## Calculated minimum optical phonon frequency, Young's modulus and volume per atom of crystals that contain erbium

This table holds 10 crystals that contain erbium. The minimum optical phonon frequency, Young's modulus and volume per atom shown for each were calculated with SevenNet-0 in SevenNet.

```
crystal       structure  min. optical phonon at Γ (cm⁻¹)  Young's modulus (GPa)  volume per atom (Å³)
ErHgSn     half-Heusler                            102.0                   13.7                  27.2
LaErAsP             R3m                             71.7                   90.8                  25.7
ErAgSn     half-Heusler                            110.9                   50.7                  25.3
ErZrHf2            Pmm2                             36.0                   26.2                  24.3
LiErAg2          P4/mmm                             15.7                   49.1                  21.0
ErNbInC          P6_3mc                             32.6                   97.3                  18.3
ErMn2AlAs          I4mm                             91.1                   75.5                  16.5
ErMnCoSi2         I-4m2                            121.1                  138.1                  15.0
ErTaC2             R-3m                            102.2                  256.7                  13.1
ErVC2              R-3m                             96.2                  221.4                  11.8
```

Of all entries, ErTaC2 has the highest Young's modulus, at 256.7 GPa, and ErHgSn the lowest, at 13.7 GPa. Crystals with a larger volume per atom mostly have a lower Young's modulus. Not every pair fits. The Young's modulus of LaErAsP is higher than that of LiErAg2 (90.8 GPa against 49.1 GPa), although the volume per atom of LaErAsP is larger (25.7 Å³ against 21.0 Å³). A mean Young's modulus of 191.8 GPa holds for the 3 crystals that contain carbon, and one of 63.4 GPa for all others. These results do not show that every crystal here can be made, and a few exist only on paper.